For 14 crystals that contain magnesium, we worked out the formation energy and volume per atom. The method was MACE-MPA-0, and the program was MACE 0.3.16. The table shows the values.

```
crystal            formation energy (eV/atom)  volume per atom (Å³)
MgCdSnO3 (Pmm2)                       −1.6135                17.709
MgZn2O3 (Cmc2_1)                      −1.9705                12.328
MgZn3O4 (P-43m)                       −1.8686                12.344
Mg2CuAuSi2 (F222)                     −0.0192                16.810
Mg2Zn4SeS5 (P3m1)                     −0.9668                21.817
RbMg4ScAs4 (P2/m)                     −0.6546                24.155
MgPbSeS (Pmm2)                        −0.8143                27.061
MgZnPb6Se8 (P2/m)                     −0.6024                27.398
Ca3MgO4 (Pmmm)                        −2.9591                13.087
Mg2As2O7 (C2/m)                       −2.0079                12.368
Mg2ZnO3 (Cmc2_1)                      −2.3744                12.195
MgCd3Cu8 (P-4m2)                      −0.0394                14.830
MgCd2O3 (P3m1)                        −1.6385                15.391
MgCu2SnS4 (P-3m1)                     −0.4196                23.671
```

The largest volume per atom belongs to MgZnPb6Se8, with 27.398 Å³. The smallest volume per atom belongs to Mg2ZnO3, with 12.195 Å³. In most cases, a larger volume per atom goes with a higher formation energy. There may be exceptions. MgPbSeS and Mg2CuAuSi2 go against this trend. The volume per atom of MgPbSeS is larger (27.061 Å³ against 16.810 Å³). But its formation energy is lower (−0.8143 eV/atom against −0.0192 eV/atom).

We cannot tell from these calculations whether every crystal here can be made. Some are only on paper.